# Crystals with the half-Heusler structure that contain silicon: elastic constant C44, elastic constant C12 and Young's modulus

For 10 crystals with the half-Heusler structure that contain silicon, the elastic constant C44, elastic constant C12 and Young's modulus were calculated with SevenNet-l3i5, using SevenNet, and the results are collected in the following table.

| crystal | C44 (GPa) | C12 (GPa) | Young's modulus (GPa) |
|---|---|---|---|
| VNiSi | 59 | 239 | 142.53 |
| TiNiSi | 59 | 155 | 150.51 |
| HfCoSi | 50 | 93 | 139.72 |
| PtIrSi | 46 | 201 | 131.28 |
| VCoSi | 44 | 198 | 115.99 |
| NiPtSi | 34 | 140 | 97.20 |
| NbCoSi | 28 | 151 | 95.67 |
| TaCoSi | 28 | 147 | 90.51 |
| LiPtSi | 14 | 103 | 33.58 |
| NiRuSi | 8 | 311 | 32.17 |

A tendency can be seen in the table: a higher Young's modulus mostly comes with a higher elastic constant C44.